# Table of mean nearest-neighbour distance, minimum direct gap, Debye temperature and effective electron mass for crystals of three elements

This report covers 16 crystals of three elements. Their mean nearest-neighbour distance, minimum direct gap, Debye temperature and effective electron mass were obtained from optB88-vdW calculations carried out with SIESTA.

```
crystal          structure  mean nearest-neighbour distance (Å)  minimum direct gap (eV)  elastic Debye temperature (K)  electron mass (mₑ)
GaBN2                  R3m                                 1.67                      3.3                          793.2                0.45
B2PN                 P-4m2                                 1.75                      0.7                         1290.4                0.34
Al4PN3                  Cm                                 1.98                      0.5                          746.9                0.25
ZnSiN2                R-3m                                 2.01                      2.8                          727.2                0.42
YAlN2                 P3m1                                 2.02                      2.6                          429.4                0.30
ZnGeN2                R-3m                                 2.12                      0.7                          634.6                0.51
GaBiO3    cubic perovskite                                 2.12                      1.9                          466.4                0.20
LaGaO3    cubic perovskite                                 2.12                      3.5                          563.9                0.30
YGaN2                 R-3m                                 2.29                      1.6                          376.0                0.18
Y2InN3               P-3m1                                 2.41                      2.0                          501.2                0.42
SrPbF4                R-3m                                 2.51                      5.0                          265.8                0.60
BaSrF4                R-3m                                 2.53                      6.6                          325.5                0.48
Mg3Se2S              I-4m2                                 2.54                      2.8                          285.0                0.21
Sr2NF                 R-3m                                 2.62                      1.6                          368.8                0.33
Sc4GeTe7             P-3m1                                 2.91                      1.1                          227.8                0.75
KPbCl3    cubic perovskite                                 3.07                      2.2                          166.6                0.27
```

If you compare two crystals from the table, the one with the higher Debye temperature usually has the smaller mean nearest-neighbour distance. The tendency does not hold for Sr2NF and SrPbF4. The Debye temperature of Sr2NF is higher, 368.8 K compared with 265.8 K, but its mean nearest-neighbour distance, 2.62 Å, is larger than that of SrPbF4, 2.51 Å. ZnGeN2 and YAlN2 do not follow the tendency either. With 634.6 K for ZnGeN2 and 429.4 K for YAlN2, the Debye temperature is higher for ZnGeN2, while the mean nearest-neighbour distance is larger for ZnGeN2, at 2.12 Å against 2.02 Å. The Debye temperature spans the range from 166.6 K for KPbCl3 to 1290.4 K for B2PN. Averaged over the 9 crystals that contain nitrogen, the Debye temperature is 652.0 K. For the remaining crystals the average is 328.7 K.